What we had here were 21 crystals that contain phosphorus, and for each of them we calculated the maximum zone-centre phonon frequency without LO shift, shear modulus, elastic constant C33 and elastic constant C11 with MACE-MPA-0, using MACE 0.3.16.

| crystal | structure | max. phonon at Γ, no LO shift (cm⁻¹) | shear modulus (GPa) | C33 (GPa) | C11 (GPa) |
|---|---|---|---|---|---|
| SrCd2SbP | P3m1 | 193.32 | 21.08 | 67.4 | 73 |
| Ba3P | P6_3/mcm | 234.27 | 3.20 | 28.9 | 11 |
| CoW4P | P4/mcc | 271.91 | 106.80 | 358.7 | 424 |
| TaCrWP3 | P3m1 | 288.10 | 105.49 | 344.9 | 306 |
| Ga2In2Sb3P | R3m | 296.13 | 20.97 | 86.6 | 80 |
| Ti4CdP4S | I4/mmm | 337.72 | 19.83 | 220.6 | 85 |
| Ga2In3AsP4 | R3m | 339.02 | 30.26 | 123.6 | 113 |
| GaTlP2 | R3m | 339.83 | 24.21 | 131.3 | 97 |
| Ga5As2P3 | R3m | 356.49 | 40.21 | 143.7 | 135 |
| HfCo3P2 | P6/mmm | 363.93 | 103.57 | 423.8 | 372 |
| Al6GaAs6P | R3m | 378.03 | 36.45 | 149.6 | 142 |
| Cu4PbP10 | R3m | 383.96 | 26.36 | 149.0 | 114 |
| MnCoP | P-62m | 391.31 | 99.19 | 246.3 | 271 |
| Al4GaAs3P2 | I-4m2 | 398.73 | 38.24 | 113.2 | 146 |
| AlGa4InP6 | R3 | 405.63 | 40.36 | 166.6 | 133 |
| La2PO2 | I4/mmm | 459.92 | 18.16 | 109.9 | 177 |
| Th2PIO2 | P4mm | 464.34 | 34.23 | 24.4 | 156 |
| Al5B2As5P2 | R3m | 497.35 | 34.86 | 168.1 | 130 |
| Sc2Hf3PC4 | R3m | 624.14 | 116.82 | 302.7 | 342 |
| Al3In3P4N2 | P3m1 | 642.52 | 31.10 | 179.9 | 116 |
| CsNiP3O9 | R3 | 1190.49 | 30.21 | 100.6 | 79 |

For maximum zone-centre phonon frequency without LO shift, the range ran from 193.32 cm⁻¹ for SrCd2SbP up to 1190.49 cm⁻¹ for CsNiP3O9. We looked for a link between maximum zone-centre phonon frequency without LO shift and elastic constant C11 and, for these crystals, did not find a clear one. We grouped together the 3 crystals that contain oxygen. Their maximum zone-centre phonon frequency without LO shift averaged 704.92 cm⁻¹, while the other crystals averaged 374.58 cm⁻¹.